Below are the defect formation energy and outward shift of the neighbours for 9 calcium vacancies. I computed every value with PET-OMat-S in UPET 0.3.1.

| crystal | crystal structure | defect | defect formation energy (eV) | mean outward shift of neighbours (Å) |
|---|---|---|---|---|
| CsCaCl3 | Cmmm | Ca vacancy, −1.5% biaxial strain in the (110) plane, cell of 29 atoms | 9.6 | 0.03 |
| CaCdO2 | P-4m2 | Ca vacancy, cell of 31 atoms | 8.7 | 0.30 |
| K3Ca2SbO6 | Fddd | Ca vacancy, cell of 23 atoms | 8.2 | 0.18 |
| Ca2Pt3O8 | R-3m | Ca vacancy, cell of 25 atoms | 7.8 | 0.10 |
| Ca2IN | R-3m | Ca vacancy, cell of 27 atoms | 4.8 | 0.29 |
| CaLiN | Pnma | Ca vacancy, cell of 23 atoms | 4.1 | -0.49 |
| Ca3Al2Ge2 | Immm | Ca vacancy (12-fold site), cell of 34 atoms | 2.6 | -0.01 |
| CaGe2 | R-3m | Ca vacancy, cell of 23 atoms | 2.4 | -0.01 |
| CaPb3 | Cu3Au type | Ca vacancy, cell of 31 atoms | 1.6 | -0.11 |

Where the defect formation energy is higher, the outward shift of the neighbours is usually larger too. The rule is not strict. Compare the Ca vacancy in CsCaCl3 and the Ca vacancy in Ca2IN. The defect formation energy of the Ca vacancy in CsCaCl3 is higher (9.6 eV against 4.8 eV), and still its outward shift of the neighbours is smaller (0.03 Å against 0.29 Å). The same kind of break shows up for the Ca vacancy in CaLiN and the Ca vacancy in CaGe2. With 4.1 eV, the Ca vacancy in CaLiN has a higher defect formation energy than the Ca vacancy in CaGe2 with 2.4 eV, but the Ca vacancy in CaLiN ends up with the smaller outward shift of the neighbours, -0.49 Å versus -0.01 Å. Averaged over the 3 crystals that contain oxygen, the outward shift of the neighbours is 0.19 Å. For the rest it is -0.05 Å. Of all rows, the Ca vacancy in CaCdO2 shows the largest outward shift of the neighbours, at 0.30 Å. The smallest outward shift of the neighbours belongs to the Ca vacancy in CaLiN, at -0.49 Å.